Calculated here with r2SCAN in the unnamed plane-wave code: change in volume per atom and distance to the site's neighbours of 19 point defects in crystals that contain indium, one row per crystal.

| crystal | crystal structure | defect | change in volume (%) | mean distance to neighbours (Å) |
|---|---|---|---|---|
| TaInO4 | P2/c | Ir-doped, cell of 24 atoms | -0.538 | 1.98 |
| GaInN2 | P-4m2 | 25% Eu, −0.5% biaxial strain in the (001) plane | 2.805 | 2.23 |
| Sc3InB | Pm-3m | C-doped, cell of 35 atoms | -1.323 | 2.28 |
| InGaZnO4 | R3m | P-doped, cell of 28 atoms | 5.072 | 2.39 |
| CuInS2 | I-42d | 25% Li | -3.020 | 2.41 |
| GaIn6P7 | R3m | 5.56% Ge | -0.492 | 2.41 |
| Hf3InN4 | Pm-3m | O-doped, cell of 32 atoms | 0.477 | 2.43 |
| Y2ScInN4 | I-4m2 | Pb-doped, cell of 32 atoms | 1.569 | 2.47 |
| YScInN3 | I4mm | Si-doped, cell of 30 atoms | 6.537 | 2.61 |
| AlGaIn2As2P2 | Fmm2 | Sn-doped, cell of 32 atoms | 2.380 | 2.63 |
| InCuSe2 | I-42d | 25% As | -0.107 | 2.64 |
| Al2InSbAs2 | P3m1 | 11.1% Se | -0.809 | 2.66 |
| AlInBiP | Pm | Se-doped, cell of 32 atoms | -1.879 | 2.71 |
| In2AsP | Pmn2_1 | Se-doped, cell of 32 atoms | 1.214 | 2.74 |
| ScInTe2 | R3m | As-doped, cell of 28 atoms | -1.954 | 2.75 |
| InP | rock salt | Mg-doped, cell of 32 atoms | -0.444 | 2.76 |
| GaInSb2 | R3m | 6.25% Te | 1.192 | 2.92 |
| InSb | zinc blende | 6.25% Gd | 1.379 | 3.00 |
| In4Te3 | R-3m | 16.7% Cl | 2.048 | 3.25 |

At the top of the range sits Si-doped YScInN3, with a change in volume per atom of 6.537 %. CuInS2 with 25% Li is at the bottom with -3.020 %. Across these crystals, change in volume per atom and distance to the site's neighbours do not follow each other in any evident way. Those that contain nitrogen, 4 in number, average a change in volume per atom of 2.847 %. For the other crystals the mean is 0.181 %.